# Crystals that contain tellurium: band gap and density

For 10 crystals that contain tellurium, the band gap and density were calculated with VASP 6.6.1 at the PBE level and are given in the table.

```json
[
  {"crystal": "MoTeSe", "structure": "Pmn2_1", "band gap (eV)": 0.00, "density (g/cm³)": 7.70},
  {"crystal": "SnPb3Te2Se2", "structure": "I4/mmm", "band gap (eV)": 0.00, "density (g/cm³)": 7.41},
  {"crystal": "CdSnTe3", "structure": "R3m", "band gap (eV)": 0.00, "density (g/cm³)": 6.60},
  {"crystal": "GaIn3Te4", "structure": "Cmcm", "band gap (eV)": 0.00, "density (g/cm³)": 5.83},
  {"crystal": "TiMoSnTe6", "structure": "Cm", "band gap (eV)": 0.00, "density (g/cm³)": 6.55},
  {"crystal": "SbAsTe2S", "structure": "C2/m", "band gap (eV)": 0.45, "density (g/cm³)": 5.44},
  {"crystal": "ScBiTeO2", "structure": "I4mm", "band gap (eV)": 0.59, "density (g/cm³)": 7.36},
  {"crystal": "In2CdTe2Se2", "structure": "C2", "band gap (eV)": 0.71, "density (g/cm³)": 5.28},
  {"crystal": "Mg3Zn5Te8", "structure": "Cm", "band gap (eV)": 1.37, "density (g/cm³)": 4.70},
  {"crystal": "K2ZnTe2", "structure": "Ibam", "band gap (eV)": 2.05, "density (g/cm³)": 3.59}
]
```

A larger band gap usually goes together with a lower density in this table. One exception is ScBiTeO2. Its band gap is larger than that of GaIn3Te4 (0.59 eV against 0.00 eV), but its density, 7.36 g/cm³, is higher than that of GaIn3Te4, 5.83 g/cm³. The mean density is 6.85 g/cm³ for the 3 crystals that contain tin and 5.70 g/cm³ for all other crystals in the table.

Band gaps calculated with PBE are usually smaller than measured ones.